Below are volume per atom, density and minimum direct gap of 17 crystals that contain nitrogen. None of the values is measured. They were computed in SIESTA with LDA. The mean atomic mass is not a calculated result. It follows from the formula.

| crystal | structure | volume per atom (Å³) | density (g/cm³) | mean atomic mass (u) | minimum direct gap (eV) |
|---|---|---|---|---|---|
| Sn3N4 | I-43d | 14.20 | 6.9 | 59 | 0.517 |
| Y2ScGaN4 | R3m | 12.04 | 6.0 | 44 | 1.246 |
| InBN2 | P3m1 | 10.23 | 6.2 | 38 | 0.994 |
| ScAl2GaN4 | Cm | 11.37 | 4.1 | 28 | 3.524 |
| CaZn2N2 | P-3m1 | 11.71 | 5.6 | 40 | 1.104 |
| Sc2Ga2InN5 | R3m | 10.54 | 6.5 | 41 | 2.099 |
| LiSnN | P6_3mc | 14.70 | 5.3 | 47 | 1.763 |
| AlIn2N3 | Cc | 13.35 | 6.2 | 50 | 0.967 |
| Sc2AlN3 | Immm | 10.07 | 4.4 | 26 | 1.435 |
| ScAl2N3 | Immm | 9.16 | 4.3 | 23 | 2.194 |
| Ga4As3N | I-42m | 18.98 | 5.7 | 65 | 0.216 |
| GaIn2N3 | P-3m1 | 11.37 | 8.3 | 57 | 0.835 |
| Al2GaN3 | Immm | 8.54 | 5.4 | 28 | 2.775 |
| GaB2N3 | P3m1 | 7.50 | 4.9 | 22 | 2.351 |
| AlGa2N3 | I-4m2 | 10.84 | 5.3 | 35 | 2.753 |
| Y2BrNF2 | P-6m2 | 16.86 | 5.1 | 52 | 2.418 |
| Ga2InN3 | P-3m1 | 10.32 | 7.9 | 49 | 1.162 |

ScAl2GaN4 has the largest minimum direct gap in the table: 3.524 eV. Ga4As3N has the smallest: 0.216 eV. Sorting by minimum direct gap roughly reverses the order by density. The crystals with a larger minimum direct gap mostly show a lower density.

Ga2InN3 goes against this trend. Its minimum direct gap is larger than that of Ga4As3N, 1.162 eV against 0.216 eV. Yet its density is higher, 7.9 g/cm³ against 5.7 g/cm³. Of the crystals listed, 6 contain aluminium. On average, their minimum direct gap is 2.275 eV. For the others it is 1.337 eV.